For each of 8 point defects in crystals that contain nitrogen, the table gives the distance to the site's neighbours, gap between filled and empty levels and maximum atomic spin moment as calculated with PBEsol in the unnamed code.

\begin{tabular}{lrrrrr}
\hline
crystal & crystal structure & defect & mean distance to neighbours (Å) & gap between filled and empty levels (eV) & max. spin moment of an atom (μB) \\
\hline
Sn3N4 & P31c & Ga-doped, cell of 28 atoms & 1.9290 & 0.000 & 0.22 \\
ZnSiN2 & Pna2\_1 & Cu-doped, cell of 32 atoms & 2.0359 & 0.000 & 0.47 \\
YAl2InN4 & P-42m & 6.25\% C & 2.1277 & 0.770 & 0.44 \\
InN & wurtzite & 6.25\% Mn & 1.9421 & 0.000 & 2.96 \\
MnCN2 & R-3m & Ge-doped, cell of 32 atoms & 1.7759 & 0.000 & 4.13 \\
Mg2PN3 & Cmc2\_1 & Sb-doped, cell of 48 atoms & 2.4067 & 0.354 & 0.18 \\
MgGeN2 & Pna2\_1 & C-doped, cell of 32 atoms & 2.0610 & 0.475 & 0.38 \\
Ge2N2O & Cmc2\_1 & In-doped, cell of 40 atoms & 2.0648 & 0.000 & 0.19 \\
\hline
\end{tabular}

Crystals with a larger maximum atomic spin moment mostly have a smaller distance to the site's neighbours. The tendency does not hold for Cu-doped ZnSiN2 and Ga-doped Sn3N4. With 0.47 μB against 0.22 μB, Cu-doped ZnSiN2 has the larger maximum atomic spin moment, but its distance to the site's neighbours, 2.0359 Å, is larger than that of Ga-doped Sn3N4, 1.9290 Å. The maximum atomic spin moment is largest for Ge-doped MnCN2 (4.13 μB) and smallest for Sb-doped Mg2PN3 (0.18 μB).